### Results for point defects in crystals that contain carbon: density of states near the Fermi level and change in volume per atom

We calculated the density of states near the Fermi level and change in volume per atom of 7 point defects in crystals that contain carbon with r2SCAN, using VASP 6.6.1. The values are collected below.

| crystal | crystal structure | defect | DOS within 0.4 eV of the Fermi level (states/eV per atom) | change in volume (%) |
|---|---|---|---|---|
| Ge2PbC3 | P3m1 | B-doped, cell of 24 atoms | 0.08 | -4.279 |
| TaNbC2 | P-3m1 | Cl-doped, cell of 32 atoms | 0.36 | 3.583 |
| Ti3SiC2 | P6_3/mmc | 25% N | 0.33 | -1.554 |
| Ti8Al4CN3 | P-3m1 | 11.1% O | 0.42 | -0.151 |
| Ti4WC5 | R-3m | 20% S | 0.45 | 9.474 |
| VMoC | Cm | 25% Nb, +1% biaxial strain in the (11-20) plane | 0.48 | 1.856 |
| Hf2SnC | P6_3/mmc | 25% Zr | 0.34 | 1.171 |

At the two ends of the density of states near the Fermi level range are VMoC with 25% Nb, with 0.48 states/eV per atom, and B-doped Ge2PbC3, with 0.08 states/eV per atom. There is a general tendency for the change in volume per atom to be larger in crystals where the density of states near the Fermi level is higher. Ti8Al4CN3 with 11.1% O and Cl-doped TaNbC2 break the pattern. Ti8Al4CN3 with 11.1% O has the higher density of states near the Fermi level, 0.42 states/eV per atom to 0.36 states/eV per atom, but its change in volume per atom is smaller, -0.151 % to 3.583 %.